The table lists the distance to the site's neighbours, substitution energy and change in volume per atom of 7 germanium-doped crystals, as calculated with r2SCAN in VASP.

| crystal | crystal structure | defect | mean distance to neighbours (Å) | substitution energy (eV) | change in volume (%) |
|---|---|---|---|---|---|
| SrPd2As2 | I4/mmm | Ge-doped, cell of 25 atoms | 2.50 | 0.151 | 0.036 |
| V6SiAs | Pm-3 | Ge-doped, cell of 32 atoms | 2.64 | 0.646 | 0.198 |
| Mo3Si | Pm-3n | Ge-doped, cell of 32 atoms | 2.76 | 0.672 | 0.380 |
| Ga2SbAs | R3m | Ge-doped, cell of 28 atoms | 2.46 | 0.962 | -0.392 |
| Sc4C3 | I-43d | Ge-doped, cell of 28 atoms | 2.51 | 1.176 | 5.327 |
| Si4SnC5 | Cm | Ge-doped, cell of 30 atoms | 1.98 | 1.335 | 0.987 |
| GaAl3N4 | Cm | Ge-doped, cell of 32 atoms | 2.00 | 3.350 | 1.220 |

- The substitution energy ranges from 0.151 eV for Ge-doped SrPd2As2 to 3.350 eV for Ge-doped GaAl3N4.
- Where the substitution energy is higher, the change in volume per atom is mostly larger too.
- Against the trend, a higher substitution energy is found for Ge-doped Ga2SbAs than for Ge-doped V6SiAs (0.962 eV and 0.646 eV), whereas the change in volume per atom of Ge-doped Ga2SbAs is smaller: -0.392 %, compared with 0.198 %.
- A mean substitution energy of 0.586 eV is found for the 3 crystals that contain arsenic, compared with 1.633 eV for the rest.

Only neutral defects are treated, and the energies are stated for exchange of atoms with the pure elements.